The values below are density of states near the Fermi level, surface energy and work function of 12 films with (101) faces that contain silicon, computed with PBEsol as implemented in VASP.

| crystal | crystal structure | film | DOS within 0.2 eV of the Fermi level (states/eV per atom) | surface energy (J/m²) | work function (eV) |
|---|---|---|---|---|---|
| Nb4CoSi(101) | P4/mcc | 7.7 Å | 1.1 | 2.712 | 4.168 |
| Zr2Si(101) | I4/mcm | 8.2 Å | 0.9 | 2.195 | 3.392 |
| Ta2Si(101) | I4/mcm | 5.8 Å | 0.9 | 2.853 | 3.995 |
| LaMn2Si2(101) | I4/mmm | 11.1 Å | 0.8 | 1.951 | 4.613 |
| Re2Si(101) | I4/mmm | 11.1 Å | 0.7 | 3.615 | 4.455 |
| WMoSi4(101) | P4/mmm | 5.9 Å | 0.6 | 2.539 | 5.021 |
| NiRuSi4(101) | P4/mmm | 9.5 Å | 0.5 | 1.402 | 5.038 |
| TiNiSi4(101) | P4/mmm | 9.5 Å | 0.5 | 1.584 | 5.017 |
| WSi2(101) | I4/mmm | 11.9 Å | 0.4 | 2.436 | 5.084 |
| NiSi(101) | P4/mmm | 10.1 Å | 0.4 | 0.828 | 4.763 |
| Pt2Si(101) | I4/mmm | 9.8 Å | 0.3 | 1.524 | 5.044 |
| CoNiSi4(101) | P4/mmm | 12.3 Å | 0.3 | 1.560 | 4.937 |

In this table, the density of states near the Fermi level tends to fall as the work function rises. Compare WMoSi4(101) and NiSi(101): the work function is 5.021 eV for WMoSi4(101) and 4.763 eV for NiSi(101), yet the density of states near the Fermi level of WMoSi4(101), 0.6 states/eV per atom, is higher than that of NiSi(101), 0.4 states/eV per atom.